Calculated degree of spin polarisation near the Fermi level, minimum optical phonon frequency and maximum zone-centre phonon frequency without LO shift for crystals of space group P4/mmm

This table gives calculated degree of spin polarisation near the Fermi level, minimum optical phonon frequency and maximum zone-centre phonon frequency without LO shift for 6 crystals of space group P4/mmm. All values come from PBE calculations that we run in Quantum ESPRESSO 7.5.

<table>
<tr><th>crystal</th><th>degree of spin polarisation (%)</th><th>min. optical phonon at Γ (cm⁻¹)</th><th>max. phonon at Γ, no LO shift (cm⁻¹)</th></tr>
<tr><td>SrFeCO2</td><td>3</td><td>−313.23</td><td>498.84</td></tr>
<tr><td>Al2CoRh</td><td>25</td><td>162.29</td><td>365.15</td></tr>
<tr><td>Mn3Zn2Al</td><td>49</td><td>110.14</td><td>306.17</td></tr>
<tr><td>TiFe2Mo</td><td>44</td><td>148.24</td><td>284.59</td></tr>
<tr><td>Co2NiIr</td><td>38</td><td>116.23</td><td>245.27</td></tr>
<tr><td>CoPt</td><td>67</td><td>151.26</td><td>209.22</td></tr>
</table>

At 67 %, the degree of spin polarisation near the Fermi level of CoPt is the highest degree of spin polarisation near the Fermi level in the table. The lowest degree of spin polarisation near the Fermi level belongs to SrFeCO2, with 3 %. As a rule, the table shows a lower maximum zone-centre phonon frequency without LO shift for crystals whose degree of spin polarisation near the Fermi level is higher. Compared with Co2NiIr, Mn3Zn2Al goes against the trend. It has a higher degree of spin polarisation near the Fermi level, 49 % instead of 38 %, and still its maximum zone-centre phonon frequency without LO shift of 306.17 cm⁻¹ is higher than the 245.27 cm⁻¹ of Co2NiIr.

In this table, a negative frequency stands for an imaginary one. An imaginary frequency shows that the structure is not stable in this form.